SIESTA was used to calculate effective electron mass and minimum direct gap at the PBEsol level for 13 crystals of four elements, and the table reports the values obtained. Prior to these calculations, all structures were relaxed with PBE.

```
crystal              electron mass (mₑ)  minimum direct gap (eV)
LaYGa2O6 (P4/mmm)                  0.54                      3.1
BaSrZr2O6 (P4/mmm)                 0.49                      3.4
Ba2ZrSnO6 (P4/mmm)                 0.38                      2.9
Zr2Pt2SiGe (R3m)                   1.14                      1.6
HfSnPb2O6 (R3m)                    0.35                      2.9
BaSrTi2O6 (Imm2)                   0.73                      2.1
Ba3ZrSn2O9 (P4/mmm)                0.22                      1.3
MgZnCd2Se4 (Pm)                    0.10                      1.0
Ba2TaBiO6 (R-3)                    0.47                      2.6
Mg2SiSnN4 (C2)                     0.25                      2.2
ScTaSn2O6 (P4/mmm)                 0.24                      1.6
MgZn4Te4Se (Imm2)                  0.10                      1.2
GaInSnO5 (P2/m)                    0.19                      1.0
```

Mean minimum direct gap: 2.3 eV for the 9 crystals that contain oxygen, 1.5 eV for the remaining crystals. The data show a tendency for a larger effective electron mass to go with a larger minimum direct gap. Compare Zr2Pt2SiGe (effective electron mass 1.14 mₑ, minimum direct gap 1.6 eV) with Ba2ZrSnO6 (effective electron mass 0.38 mₑ, minimum direct gap 2.9 eV). Here the crystal with the larger effective electron mass has the smaller minimum direct gap.